### A survey of minimum direct gaps in crystals that contain germanium

The table below lists the calculated minimum direct gaps of 15 crystals that contain germanium, obtained with MS2 in GPAW 26.7.0. The structures used here come from a prior relaxation with PBEsol. Note on the columns: the mean atomic mass is derived from the formula, not from the calculations.

\begin{tabular}{lrr}
\hline
crystal & minimum direct gap (eV) & mean atomic mass (u) \\
\hline
GeSnO3 (cubic perovskite) & 2.53 & 48 \\
ZrGeO4 (P4/nbm) & 4.06 & 38 \\
SiGeO4 (Cmmm) & 3.49 & 27 \\
Ge3SnTe4 (Cm) & 0.25 & 106 \\
GeS2 (I-42d) & 3.19 & 46 \\
Si6Ge5Sn (P3m1) & 0.62 & 54 \\
Sc2SiGeO7 (Cm) & 5.18 & 28 \\
Si2GeSn (R3m) & 0.57 & 62 \\
ZnGeN2 (Pna2\_1) & 1.91 & 42 \\
TiNiGe (half-Heusler) & 1.46 & 60 \\
TiGeO4 (Cmmm) & 1.68 & 31 \\
HfGeO4 (P-4m2) & 1.37 & 53 \\
HfGeO3 (cubic perovskite) & 1.92 & 60 \\
SiGeSn2O8 (P2/m) & 1.86 & 39 \\
GeSnO4 (Cmmm) & 1.32 & 43 \\
\hline
\end{tabular}

In this set the mean atomic mass and the minimum direct gap pull in opposite directions: where the mean atomic mass is higher, the minimum direct gap is mostly smaller. HfGeO3 does not fit this tendency: its mean atomic mass is higher than that of GeSnO4 (60 u against 43 u), yet its minimum direct gap is larger (1.92 eV against 1.32 eV). The mean minimum direct gap is 1.19 eV among the 6 crystals that contain tin and 2.70 eV among the rest.